Maximum shift of a host atom and defect formation energy for a set of point defects in crystals that contain indium

For 9 point defects in crystals that contain indium, the maximum shift of a host atom and defect formation energy were calculated with SevenNet-l3i5, using SevenNet, and are given below.

| crystal | crystal structure | defect | max. shift of a host atom (Å) | defect formation energy (eV) |
|---|---|---|---|---|
| AlGa4InSb6 | R3 | Cu interstitial, cell of 25 atoms | 0.14 | 0.6 |
| In4Sb3As | P-4m2 | In-on-Sb antisite (site 1 of 2), cell of 32 atoms | 0.02 | 0.7 |
| InBi2SbTe3Se3 | – | In-on-Te antisite (next to 2 Bi, 2 In and 2 Sb), sheet, cell of 20 atoms | 0.42 | 1.0 |
| LiInO | P4/mmm | In-on-Li antisite, cell of 24 atoms | 0.05 | 1.3 |
| InPt5As | P4/mmm | Pt-on-As antisite, cell of 28 atoms | 0.08 | 1.7 |
| GaInAsN | P3m1 | Ga vacancy (site 1 of 3), cell of 35 atoms | 0.58 | 2.2 |
| Al2Ga3InAs6 | P3m1 | As vacancy (site 4 of 6), cell of 35 atoms | 0.74 | 2.7 |
| AlInO3 | R3m | In interstitial, cell of 36 atoms | 2.41 | 5.1 |
| InAlN2 | Pmn2_1 | In interstitial, cell of 33 atoms | 1.32 | 6.7 |

The highest defect formation energy in the table, 6.7 eV, was found for the In interstitial in InAlN2. The lowest, 0.6 eV, was found for the Cu interstitial in AlGa4InSb6. The defect formation energy tended to follow the maximum shift of a host atom. Crystals whose maximum shift of a host atom was larger generally showed a higher defect formation energy. One counterexample was the Cu interstitial in AlGa4InSb6, whose maximum shift of a host atom of 0.14 Å was larger than that of the In-on-Li antisite in LiInO, at 0.05 Å. Its defect formation energy, 0.6 eV, was nevertheless lower than the 1.3 eV found for the In-on-Li antisite in LiInO. Another exception concerned the In-on-Te antisite in InBi2SbTe3Se3 and the Pt-on-As antisite in InPt5As. Although the In-on-Te antisite in InBi2SbTe3Se3 had the larger maximum shift of a host atom, at 0.42 Å against 0.08 Å, its defect formation energy was lower, at 1.0 eV against 1.7 eV for the Pt-on-As antisite in InPt5As. Splitting the table into the 3 crystals that contain antimony and the rest gave mean defect formation energies of 0.8 eV and 3.3 eV. All defects were taken as neutral, with energies referred to atoms exchanged with the pure elements.